### Maximum gap near the Fermi level and substitution energy across point defects in crystals that contain arsenic

The maximum gap near the Fermi level and substitution energy in this table came from LDA calculations run in VASP 6.6.1, one for each of the 11 point defects in crystals that contain arsenic.

| crystal | crystal structure | defect | max. gap near the Fermi level (eV) | substitution energy (eV) |
|---|---|---|---|---|
| AlGa4As3P2 | R3m | Sb-doped, cell of 30 atoms | 0.63 | 0.7 |
| AlGa5AsP5 | Pm | Zn-doped, cell of 24 atoms | 1.10 | 0.8 |
| Al2AsP | R3m | Se-doped, +1.5% biaxial strain in the (0001) plane, cell of 28 atoms | 1.23 | 0.2 |
| GaAs | wurtzite | C-doped, cell of 36 atoms | 0.44 | 2.4 |
| Al4AsP3 | Amm2 | Cd-doped, −1.2% biaxial strain in the (001) plane, cell of 32 atoms | 1.06 | 1.9 |
| Al3As2P | Imm2 | C-doped, cell of 30 atoms | 1.15 | 2.3 |
| BaCdAsF | P4/nmm | Cu-doped, cell of 32 atoms | 0.82 | 0.7 |
| Ga2InAsP2 | P3m1 | S-doped, cell of 24 atoms | 0.36 | 0.1 |
| ZrAsBr | – | O-doped, sheet, cell of 36 atoms | 1.18 | -1.5 |
| GaAlAs2 | Cm | Hg-doped, cell of 24 atoms | 0.77 | 1.5 |
| PdAs2 | C2/c | Pt-doped, cell of 54 atoms | 0.39 | -0.2 |

Between substitution energy and maximum gap near the Fermi level we found no clear relation in this table. For substitution energy, the range ran from -1.5 eV for O-doped ZrAsBr up to 2.4 eV for C-doped GaAs.

For the defects, we used neutral charge states and energies relative to the pure elements, with which atoms were exchanged.